The table lists the formation energy, volume per atom, density and density of states near the Fermi level of 10 crystals of space group I-4m2. All values were calculated with AM05 in SIESTA.

<table>
<tr><th>crystal</th><th>formation energy (eV/atom)</th><th>volume per atom (Å³)</th><th>density (g/cm³)</th><th>DOS within 0.2 eV of the Fermi level (states/eV per atom)</th></tr>
<tr><td>W4SN</td><td>0.330</td><td>13.634</td><td>15.9</td><td>0.825</td></tr>
<tr><td>W4BS</td><td>0.359</td><td>13.976</td><td>15.4</td><td>0.610</td></tr>
<tr><td>InCuAg2</td><td>0.017</td><td>16.413</td><td>10.0</td><td>0.274</td></tr>
<tr><td>CuAg2Sn</td><td>0.050</td><td>16.802</td><td>9.8</td><td>0.243</td></tr>
<tr><td>Ag2PdPbO4</td><td>-0.427</td><td>13.432</td><td>9.2</td><td>0.461</td></tr>
<tr><td>Ag2PdSnO4</td><td>-0.560</td><td>12.765</td><td>8.2</td><td>0.345</td></tr>
<tr><td>Ag2PdGeO4</td><td>-0.482</td><td>12.086</td><td>7.9</td><td>0.355</td></tr>
<tr><td>Ag2PdSiO4</td><td>-0.696</td><td>11.723</td><td>7.3</td><td>0.340</td></tr>
<tr><td>Ga5AsN4</td><td>-0.401</td><td>13.440</td><td>5.9</td><td>0.088</td></tr>
<tr><td>SnSb2Te2S2</td><td>-0.069</td><td>27.837</td><td>5.8</td><td>0.385</td></tr>
</table>

Crystals with a higher formation energy mostly have a higher density as well. An exception is SnSb2Te2S2. Its formation energy of -0.069 eV/atom is higher than the -0.560 eV/atom of Ag2PdSnO4. Its density of 5.8 g/cm³ is lower than the 8.2 g/cm³ of Ag2PdSnO4. Crystals that contain sulfur number 3. On average their density is 12.4 g/cm³, against 8.3 g/cm³ for the others. The density is highest for W4SN, at 15.9 g/cm³. It is lowest for SnSb2Te2S2, at 5.8 g/cm³. The series Ag2PdSiO4 7.3 g/cm³, Ag2PdGeO4 7.9 g/cm³, Ag2PdSnO4 8.2 g/cm³, Ag2PdPbO4 9.2 g/cm³ changes one element down a group. Its density goes up at each step.